Computed electron affinity, band gap and ionisation energy of selected single layers

The table lists the electron affinity, band gap and ionisation energy of 12 single layers, as calculated at the RPBE level with GPAW. The geometries used were obtained from a preceding relaxation with PBEsol.

| crystal | electron affinity (eV) | band gap (eV) | ionisation energy (eV) |
|---|---|---|---|
| AlB3N4 | 0.834 | 4.57 | 5.41 |
| BN | 0.955 | 4.66 | 5.62 |
| AlBN2 | 1.114 | 4.11 | 5.22 |
| AlN | 1.539 | 3.65 | 5.19 |
| Sb2Te3 | 3.917 | 0.79 | 4.71 |
| Sb2Se3 | 4.199 | 0.83 | 5.03 |
| Hf2SnO6 | 4.246 | 3.62 | 7.86 |
| CrSiTe3 | 4.352 | 0.44 | 4.79 |
| CrSnTe3 | 4.462 | 0.22 | 4.68 |
| CrGeTe3 | 4.473 | 0.28 | 4.76 |
| ZrPtSn2S8 | 5.218 | 1.18 | 6.40 |
| TiSn2S6 | 5.641 | 0.67 | 6.31 |

The extremes of the electron affinity are given by TiSn2S6 with 5.641 eV at the upper end and by AlB3N4 with 0.834 eV at the lower end. A tendency is observed for the band gap to be smaller where the electron affinity is larger. A departure from this tendency is seen for ZrPtSn2S8 and CrSiTe3. Although the electron affinity of ZrPtSn2S8 (5.218 eV) is larger than that of CrSiTe3 (4.352 eV), its band gap is larger, at 1.18 eV against 0.44 eV. Averaged over the 4 crystals that contain nitrogen, the electron affinity is 1.111 eV. For the remaining crystals, the average is 4.564 eV.